### Crystals that contain indium: elastic constant C12, estimated Vickers hardness and formation energy

The table lists elastic constant C12, estimated Vickers hardness and formation energy for 14 crystals that contain indium, calculated with PET-MAD-S 1.6 in UPET. Calculations of this kind do not show whether all of these crystals can be made, and some of them exist only on paper.

```
crystal             C12 (GPa)  estimated Vickers hardness (GPa)  formation energy (eV/atom)
Ga2InAs3 (I-4m2)        21.90                               5.2                     -0.4051
Ga3InSb4 (P3m1)         29.80                               4.1                     -0.2085
AlGa2InSb4 (P3m1)       31.42                               4.0                     -0.2172
Al3In3Sb4P2 (P3m1)      34.34                               3.9                     -0.2925
AlGaIn2Sb4 (I-42m)      34.65                               3.5                     -0.2257
GaIn4As5 (I-4)          37.18                               4.2                     -0.3870
In8Sb3As2P3 (P3m1)      38.10                               3.7                     -0.2747
Ga2In2SbP3 (R3m)        38.56                               4.7                     -0.2862
AlIn4As2P3 (R3m)        44.39                               4.6                     -0.4162
Al2In4PN5 (P3m1)        95.98                               8.3                     -0.3802
Al2GaIn2N5 (R3m)       108.27                              12.6                     -0.7272
AlGaIn4N6 (P3m1)       110.80                              10.2                     -0.3822
Ga3InN4 (P-43m)        139.22                              13.9                     -0.4891
InB3N4 (P-43m)         198.84                              19.8                     -0.2974
```

The elastic constant C12 ranges from 21.90 GPa for Ga2InAs3 to 198.84 GPa for InB3N4. In most pairs of crystals, the one with the higher estimated Vickers hardness also has the higher elastic constant C12.

The tendency does not hold for Ga2InAs3 and In8Sb3As2P3. Although the estimated Vickers hardness of Ga2InAs3 is higher (5.2 GPa compared with 3.7 GPa), its elastic constant C12 of 21.90 GPa is lower than the 38.10 GPa of In8Sb3As2P3. Likewise, Ga3InSb4 has the higher estimated Vickers hardness when set against AlGaIn2Sb4, at 4.1 GPa versus 3.5 GPa, while its elastic constant C12, at 29.80 GPa, is lower than the 34.65 GPa of AlGaIn2Sb4.